## Point defects in crystals that contain copper: change in volume per atom and distance to the site's neighbours

The rows hold 8 point defects in crystals that contain copper. Their change in volume per atom and distance to the site's neighbours are calculated values, obtained with PBEsol in VASP 6.6.1.

| crystal | crystal structure | defect | change in volume (%) | mean distance to neighbours (Å) |
|---|---|---|---|---|
| ZrCuSi2 | P4/nmm | 12.5% Hf | −0.3 | 2.83 |
| SrCu2Sb2 | P4/nmm | 12.5% Bi | 1.2 | 2.76 |
| Cu3Au | P-6m2 | 11.1% Pt | −0.6 | 2.69 |
| Al2CoCu | P4/mmm | 25% Mn | −0.5 | 2.66 |
| Co2Cu | P-3m1 | 4.17% Fe | 0.2 | 2.50 |
| InCuSe2 | I-42d | Ir-doped, cell of 32 atoms | −2.1 | 2.40 |
| AlCuO2 | Pna2_1 | 12.5% Zn | 0.9 | 2.02 |
| Cu3N | ReO3 type | C-doped, cell of 32 atoms | 0.1 | 1.88 |

Here the distance to the site's neighbours of a crystal does not help to predict its change in volume per atom. The largest change in volume per atom belongs to SrCu2Sb2 with 12.5% Bi (1.2 %), and the smallest change in volume per atom to Ir-doped InCuSe2 (−2.1 %).